# The band gaps of crystals of space group Cmcm

Calculations with r2SCAN+rVV10 in VASP give the band gaps of the 8 crystals of space group Cmcm listed in the table below. The geometry of each crystal comes from an earlier relaxation with r2SCAN, which is a different method from the one used here. The mean atomic mass in the table is not a result of the calculations. It follows directly from the formula.

```
crystal  band gap (eV)  mean atomic mass (u)
Al2O3              5.6                  20.4
SrHfO3             4.5                  62.8
InI                1.5                 120.9
InCl               1.4                  75.1
InBr               1.2                  97.4
VB                 0.0                  30.9
AlWB               0.0                  73.9
YRe2GeC            0.0                 109.2
```

The series InCl 1.4 eV, InBr 1.2 eV, InI 1.5 eV differs in one element only, which descends through one group of the periodic table. Along it the band gap does not move steadily up or down. For the crystals at hand, the mean atomic mass does not follow the band gap in any recognisable way.